I ran SevenNet-0 calculations in SevenNet for 9 crystals that contain strontium, and the table gives their mean nearest-neighbour distance, formation energy and minimum optical phonon frequency.

| crystal | mean nearest-neighbour distance (Å) | formation energy (eV/atom) | min. optical phonon at Γ (cm⁻¹) |
|---|---|---|---|
| SrYbMg4Bi4 (C2/m) | 3.036 | -0.550 | 26 |
| Sr2TiNbSe6 (P4/mmm) | 2.732 | -1.206 | -90 |
| Ba3SrZr2Pb2O12 (I4mm) | 2.286 | -2.483 | -129 |
| Sr3Hf2NbO9 (P4/mmm) | 2.228 | -3.183 | 30 |
| Sr2ScTaO6 (P4/mmm) | 2.152 | -3.186 | -69 |
| SrCaHf2O6 (Pmm2) | 2.144 | -3.353 | -153 |
| SrHfTi2O6 (R32) | 2.032 | -2.980 | -193 |
| SrTiAl2O6 (R32) | 1.911 | -2.841 | -310 |
| SrMgFeH6 (F-43m) | 1.790 | -0.417 | -489 |

The mean nearest-neighbour distance is largest for SrYbMg4Bi4 (3.036 Å) and smallest for SrMgFeH6 (1.790 Å). Where the mean nearest-neighbour distance is larger, the minimum optical phonon frequency is mostly higher too. Sr2TiNbSe6 does not follow this: its mean nearest-neighbour distance is larger than that of Sr3Hf2NbO9 (2.732 Å against 2.228 Å), yet its minimum optical phonon frequency is lower (-90 cm⁻¹ against 30 cm⁻¹). Any negative frequency in this table is an imaginary frequency. Its presence means that the structure is not stable in its current form.